# Calculated minimum direct gap and electron affinity for films with (010) faces

For 10 films with (010) faces the table gives minimum direct gap and electron affinity, each value calculated at the PBE level with the unnamed plane-wave code.

| crystal | crystal structure | film | minimum direct gap (eV) | electron affinity (eV) |
|---|---|---|---|---|
| Ca4LiGaAs4(010) | Cm | 6.4 Å | 0.4 | 3.199 |
| LiSbSe2(010) | P2_1/m | 11.5 Å | 0.5 | 4.444 |
| AlGaIn2Sb4(010) | Cm | 9.1 Å | 0.9 | 3.887 |
| Cd2HgTe2Se(010) | Imm2 | 9.2 Å | 1.0 | 4.290 |
| GeSnO4(010) | Cmmm | 6.6 Å | 1.3 | 6.400 |
| MgZn2O3(010) | Imm2 | 14.7 Å | 1.6 | 4.503 |
| Al2GaAsP2(010) | Imm2 | 17.8 Å | 1.6 | 4.289 |
| ZnCd3Se2S2(010) | Cm | 6.3 Å | 1.7 | 4.100 |
| ZnBe3TeSe2S(010) | Cm | 3.8 Å | 2.0 | 3.752 |
| MgWO4(010) | P2/c | 5.8 Å | 3.9 | 3.206 |

Sorting by minimum direct gap leaves the electron affinities scattered, so for this set there is no clear link between them. Of all the crystals here, the electron affinity is largest for GeSnO4(010) (6.400 eV) and smallest for Ca4LiGaAs4(010) (3.199 eV).